Calculations with PBE+U in VASP have given us the band gap on the k-point mesh, volume per atom and net spin moment per atom of 16 crystals of space group R-3m, which are set out in the table below. Zero stands for any gap under 0.1 eV.

| crystal | gap on the k-point mesh (eV) | volume per atom (Å³) | net moment per atom (μB) |
|---|---|---|---|
| Fe3Cu3MoO8 | 0.0 | 13.7 | 0.9 |
| Ni2Sn2PbO8 | 0.0 | 13.5 | 0.0 |
| Eu2Ga2Fe15C3 | 0.0 | 12.7 | 0.7 |
| FeNi5O8 | 0.0 | 10.4 | 0.3 |
| Gd2Mn3Fe12Cu2 | 0.0 | 13.3 | 0.2 |
| Cr2In2O7 | 0.0 | 11.3 | 0.1 |
| Na4Co3BiO8 | 0.0 | 11.7 | 0.5 |
| Gd2Fe15Co2 | 0.0 | 13.6 | 1.3 |
| Li4Ni3BiO8 | 0.0 | 9.8 | 0.3 |
| MnPbO2 | 0.3 | 14.6 | 0.0 |
| Mn2Co3CuO8 | 0.6 | 10.3 | 0.0 |
| Rb2Ni3PbF12 | 1.2 | 16.8 | 0.1 |
| SrV3CoO8 | 1.4 | 14.3 | 0.0 |
| BaNb2V2O11 | 2.1 | 16.4 | 0.0 |
| Rb2Cr3TlF12 | 2.4 | 17.2 | 0.5 |
| Rb3Co2NiF9 | 3.1 | 16.0 | 0.5 |

In most cases, the crystals whose band gap on the k-point mesh is larger are also those whose volume per atom is larger. The comparison between Mn2Co3CuO8 and Fe3Cu3MoO8 runs the other way. Although the band gap on the k-point mesh of Mn2Co3CuO8 is larger, at 0.6 eV against 0.0 eV, its volume per atom is smaller, at 10.3 Å³ against 13.7 Å³. For the rest of the table the mean volume per atom is 12.7 Å³, whereas for the 3 crystals that contain fluorine it is 16.7 Å³. The largest volume per atom in the table belongs to Rb2Cr3TlF12 (17.2 Å³), and the smallest to Li4Ni3BiO8 (9.8 Å³).

Calculations of this kind do not show whether all of these crystals can actually be made, and some of them exist only on paper.